Table contents: mean nearest-neighbour distance and work function of 12 films that contain nickel, from PBEsol calculations performed with Quantum ESPRESSO 7.5.

```
crystal	crystal structure	film	mean nearest-neighbour distance (Å)	work function (eV)
TiNiGe(001)	Pnma	7.1 Å	2.4258	4.0
YNi(001)	Pnma	8.1 Å	2.5736	3.1
Ni2B(101)	I4/mcm	6.4 Å	2.0188	5.0
NiRuSi2(100)	P2_1	4.6 Å	2.3096	4.5
MnCoNi2(110)	Pmmm	8.1 Å	2.4014	5.0
In2Ni(101)	I4/mcm	10.3 Å	2.6014	4.3
NiSi(100)	Pnma	10.2 Å	2.2631	4.9
ZnBe2Ni3(110)	–	11 Å, Zn at the surface	2.2308	4.6
VNiSi(110)	half-Heusler	5.7 Å	2.2929	4.7
FeNi3(100)	I4/mmm	7.0 Å	2.4112	4.8
MgNi2O3(10-10)	P-3m1	5.1 Å	1.8703	4.8
Al3Ni(11-20)	R-3m	4.2 Å	2.5017	4.4
```

In most cases the work function is smaller where the mean nearest-neighbour distance is larger. MnCoNi2(110) deviates from this trend: its mean nearest-neighbour distance (2.4014 Å) exceeds that of ZnBe2Ni3(110) (2.2308 Å), yet its work function (5.0 eV) is larger than that of ZnBe2Ni3(110) (4.6 eV). In2Ni(101) has the largest mean nearest-neighbour distance in the table (2.6014 Å), and MgNi2O3(10-10) has the smallest mean nearest-neighbour distance (1.8703 Å). For YNi(001) and In2Ni(101), mean nearest-neighbour distance agrees closely (2.5736 Å against 2.6014 Å), but work function does not (3.1 eV against 4.3 eV).